**A worked example: work function and density of states near the Fermi level in films with (100) faces that contain platinum**

Here we look at 7 films with (100) faces that contain platinum. For each one, the work function and density of states near the Fermi level were computed with PBE, using Quantum ESPRESSO, and the results are collected in the table.

| crystal | crystal structure | film | work function (eV) | DOS within 0.2 eV of the Fermi level (states/eV per atom) |
|---|---|---|---|---|
| PtGe(100) | Pnma | 11.7 Å | 4.76 | 0.34 |
| Pt3Ge2(100) | Cmcm | 7.1 Å | 4.82 | 0.48 |
| Cu2Pt(100) | C2/m | 11.9 Å | 4.89 | 0.54 |
| Pt3W(100) | I4/mmm | 7.8 Å | 5.37 | 0.64 |
| PtMo(100) | Pmma | 4.5 Å | 5.01 | 1.26 |
| Ni3AuPt(100) | – | 8 Å, Au at the surface | 5.01 | 1.58 |
| PdPt(100) | – | 9 Å, Pd at the surface | 5.50 | 2.14 |

As a rough rule, crystals with a higher density of states near the Fermi level also tend to have a larger work function. Not every pair follows this rule. Ni3AuPt(100) has a higher density of states near the Fermi level than Pt3W(100) (1.58 states/eV per atom against 0.64 states/eV per atom), yet its work function is smaller: 5.01 eV against 5.37 eV. For work function, the table runs from 4.76 eV for PtGe(100) up to 5.50 eV for PdPt(100).